For 14 films with (010) faces, we collect here the surface energy and mean nearest-neighbour distance as obtained from MACE-MPA-0 calculations carried out in MACE.

| crystal | crystal structure | film | surface energy (J/m²) | mean nearest-neighbour distance (Å) |
|---|---|---|---|---|
| CoCuAg(010) | P2_1/m | 4.0 Å | 1.263 | 2.447 |
| NbWSi4(010) | P2_1/m | 4.6 Å | 1.764 | 2.569 |
| AlIn2Cu3O6(010) | C2/m | 4.7 Å | 1.035 | 1.897 |
| LaTaO4(010) | Cmc2_1 | 15.0 Å | 0.695 | 2.035 |
| ScInN2(010) | Cm | 3.5 Å | 1.183 | 2.125 |
| MnP4(010) | P-1 | 5.4 Å | 0.776 | 2.209 |
| NiRuGe2(010) | Pmc2_1 | 6.2 Å | 2.107 | 2.390 |
| Zr6CN5(010) | Cmmm | 20.6 Å | 1.449 | 2.275 |
| CoNiSiGe(010) | Pmn2_1 | 16.0 Å | 1.680 | 2.312 |
| Al4GaAsP4(010) | Cm | 7.9 Å | 0.768 | 2.348 |
| Ba2LaTaO6(010) | C2/m | 12.1 Å | 1.053 | 2.173 |
| TiCoSi4(010) | Amm2 | 3.5 Å | 1.271 | 2.338 |
| HfNbN2(010) | C2/m | 4.6 Å | 2.168 | 2.098 |
| AlBN2(010) | Cm | 6.7 Å | 1.704 | 1.554 |

Within this table, the surface energy and the mean nearest-neighbour distance show no clear relation to each other.